Young's modulus, Poisson's ratio, mean nearest-neighbour distance and bulk modulus in crystals that contain titanium

The Young's modulus, Poisson's ratio, mean nearest-neighbour distance and bulk modulus of 12 crystals that contain titanium follow. They were calculated with VASP, using PBE+D3(BJ).

| crystal | structure | Young's modulus (GPa) | Poisson's ratio | mean nearest-neighbour distance (Å) | bulk modulus (GPa) |
|---|---|---|---|---|---|
| HfTiN2Cl2 | P2_1/m | 80.71 | 0.20 | 2.1866 | 44.95 |
| Ti2Br3Cl5 | P1 | 17.51 | 0.27 | 2.3068 | 12.91 |
| TiMoS4 | P-6m2 | 79.63 | 0.26 | 2.4082 | 56.13 |
| TiS2 | Fd-3m | 84.72 | 0.25 | 2.4104 | 55.96 |
| TiS2 | Pa-3 | 102.21 | 0.35 | 2.4360 | 111.17 |
| Hf3TiS8 | P2/m | 72.48 | 0.21 | 2.4867 | 41.58 |
| TiPI | P3m1 | 67.59 | 0.19 | 2.5567 | 36.69 |
| HfTiSe3S | P3m1 | 67.63 | 0.20 | 2.5626 | 38.20 |
| TiTaSe4 | P-6m2 | 83.41 | 0.23 | 2.5781 | 50.58 |
| ZrTiSe4 | P-3m1 | 68.79 | 0.21 | 2.6170 | 39.43 |
| Ti2Te3Se | P3m1 | 34.59 | 0.35 | 2.6980 | 37.50 |
| TiTe2 | CdI2 type | 68.05 | 0.23 | 2.7476 | 41.96 |

- The Young's modulus and the bulk modulus tend to rise together. A higher Young's modulus usually comes with a higher bulk modulus.
- An exception: TiTaSe4 has a higher Young's modulus than TiMoS4 (83.41 GPa against 79.63 GPa). Its bulk modulus is lower all the same (50.58 GPa against 56.13 GPa).
- For the 5 crystals that contain sulfur, the bulk modulus averages 60.61 GPa. The remaining crystals average 37.72 GPa.